Computed maximum zone-centre phonon frequency without LO shift, Debye temperature and Poisson's ratio of crystals of space group Pm that contain silicon

Calculated here with PET-OMAD-S in UPET: maximum zone-centre phonon frequency without LO shift, Debye temperature and Poisson's ratio of 8 crystals of space group Pm that contain silicon, one row per crystal.

\begin{tabular}{lrrr}
\hline
crystal & max. phonon at Γ, no LO shift (cm⁻¹) & elastic Debye temperature (K) & Poisson's ratio \\
\hline
HfTi2VSi8 & 451 & 565.92 & 0.2238 \\
PdPt3Si4 & 406 & 325.85 & 0.3386 \\
TiNbMo2Si8 & 409 & 543.04 & 0.2737 \\
Si4GeSnN8 & 1039 & 632.50 & 0.3102 \\
PdPt2IrSi4 & 415 & 357.60 & 0.3201 \\
ZrTa3Si4 & 430 & 402.37 & 0.2763 \\
Pt2Ir2Si3Ge & 415 & 327.61 & 0.3282 \\
HfTa3Si4 & 430 & 376.72 & 0.2828 \\
\hline
\end{tabular}

The highest maximum zone-centre phonon frequency without LO shift in the table belongs to Si4GeSnN8 (1039 cm⁻¹), the lowest maximum zone-centre phonon frequency without LO shift to PdPt3Si4 (406 cm⁻¹). Sorting by maximum zone-centre phonon frequency without LO shift roughly sorts by Debye temperature as well, with a higher maximum zone-centre phonon frequency without LO shift usually meaning a higher Debye temperature. Not every pair follows the tendency. The maximum zone-centre phonon frequency without LO shift of HfTa3Si4 is higher than that of TiNbMo2Si8 (430 cm⁻¹ versus 409 cm⁻¹), while its Debye temperature of 376.72 K is lower than the 543.04 K of TiNbMo2Si8. With almost equal maximum zone-centre phonon frequency without LO shift, 409 cm⁻¹ for TiNbMo2Si8 and 415 cm⁻¹ for PdPt2IrSi4, the two still end up far apart in Debye temperature, at 543.04 K and 357.60 K.